The formation energy, volume per atom and density listed here for 12 crystals that contain lead are calculated values (SevenNet-0+D3(BJ), SevenNet).

```
crystal             formation energy (eV/atom)  volume per atom (Å³)  density (g/cm³)
ScNbPb2O6 (P4/mmm)                      -2.303                  13.7             7.88
ZrTi2Pb3O9 (Cmmm)                       -2.411                  13.1             8.02
Sr2ZrPbO6 (Amm2)                        -2.529                  15.1             6.28
CaHf2PbO6 (Pmm2)                        -3.037                  14.0             8.29
Li2GePbSe4 (I-4)                        -0.680                  26.6             4.75
SiSnPb2O8 (Cmm2)                        -1.510                  12.0             7.96
HfAl2PbO6 (P4/mmm)                      -2.621                  10.2             8.68
BaPbF4 (P4/nmm)                         -3.092                  17.7             6.59
ZrPbBr6 (P312)                          -1.456                  33.7             4.80
Cd5PbSe3S3 (Cm)                         -0.577                  28.1             5.42
CaTi2PbO6 (Pmm2)                        -2.817                  13.0             5.62
ZrSnPb2O6 (Cm)                          -2.030                  14.4             8.29
```

A larger volume per atom generally goes with a lower density here, though not in every case. An exception: ZrSnPb2O6 has a larger volume per atom than CaTi2PbO6 (14.4 Å³ against 13.0 Å³), yet its density is higher (8.29 g/cm³ against 5.62 g/cm³). ZrSnPb2O6 has the larger volume per atom but is still the denser of the two, because its mean atomic mass is higher: 72.03 u against 43.90 u for CaTi2PbO6. The same deviation occurs for CaHf2PbO6 and SiSnPb2O8. With 14.0 Å³ against 12.0 Å³, CaHf2PbO6 has the larger volume per atom, yet its density of 8.29 g/cm³ is higher than the 7.96 g/cm³ of SiSnPb2O8. Density is mean atomic mass divided by volume per atom. For CaHf2PbO6 the larger volume is outweighed by heavier atoms, 70.03 u compared with 57.43 u for SiSnPb2O8, so CaHf2PbO6 is denser. For ZrTi2Pb3O9, the volume per atom is 13.1 Å³ and the density is 8.02 g/cm³. For CaTi2PbO6, they are 13.0 Å³ and 5.62 g/cm³. The volumes per atom nearly agree, while the densities do not.